In the table that follows, 17 crystals that contain cadmium are listed together with their band gaps. These values were not measured but calculated, with HSE06 in the unnamed plane-wave code. The atomic positions and cells had been relaxed with r2SCAN before the present calculations were made. The mean atomic mass listed in the table followed from the formula alone, not from the calculations.

```
crystal      structure  band gap (eV)  mean atomic mass (u)
Cd3SnTe2S2      P4/mmm            0.0                    97
In2CdSiO6        P-6m2            0.0                    47
Cd2Ge2Sb3P          C2            0.4                    96
CdCuAgSnSe4        I-4            0.6                    90
Cd3Hg2Te5          R3m            0.6                   138
Cd2TeS             R3m            0.9                    96
Cd6Te3Se2S        P3m1            1.0                   104
SrCdSn2P4          I-4            1.0                    70
ZnCd4Te3Se2        R3m            1.1                   106
Cd5Te4Se           R3m            1.2                   115
ZnCd5Te6          P31m            1.6                   116
TaCd2N3           C2/m            2.2                    75
Al4CdAs4Se         R3m            2.3                    60
GaInCdO4           R3m            2.3                    52
MgCdTe2         Pmc2_1            2.4                    98
Sr2CdWO6          I4/m            4.6                    57
La2CdSiO6          R-3            5.5                    51
```

The mean band gap was 3.1 eV for the 4 crystals that contain oxygen and 1.2 eV for the others. In this table, knowing the band gap of a crystal said little about its mean atomic mass.